For 8 sheets that contain phosphorus I ran LDA calculations in GPAW to get the minimum direct gap, electron affinity and ionisation energy. The values are in the table. I used structures relaxed beforehand with PBE+D3(BJ).

| crystal | form | minimum direct gap (eV) | electron affinity (eV) | ionisation energy (eV) |
|---|---|---|---|---|
| GeP | 3 layers | 0.717 | 4.5 | 5.0 |
| P2S3 | single layer | 2.126 | 3.7 | 5.8 |
| PtPBr | 3 layers | 1.307 | 4.9 | 5.4 |
| P2Se3 | single layer | 2.017 | 3.5 | 5.4 |
| SnP2S6 | 2 layers | 1.149 | 5.3 | 6.4 |
| AgBiP2Se6 | 2 layers | 1.301 | 4.4 | 5.7 |
| NbInP2Br2 | single layer | 0.680 | 5.7 | 6.0 |
| AsPS3 | 4 layers | 1.926 | 3.9 | 5.5 |

The minimum direct gap runs from 0.680 eV for NbInP2Br2 up to 2.126 eV for P2S3. The electron affinity and the minimum direct gap tend to move in opposite directions in this table, although a few rows break the pattern. P2S3 and P2Se3 do not fit the trend: electron affinity 3.7 eV against 3.5 eV, yet minimum direct gap 2.126 eV against 2.017 eV, so the minimum direct gap of P2S3 is larger. Taking only the 3 crystals that contain sulfur, I get a mean minimum direct gap of 1.734 eV. The others give 1.204 eV.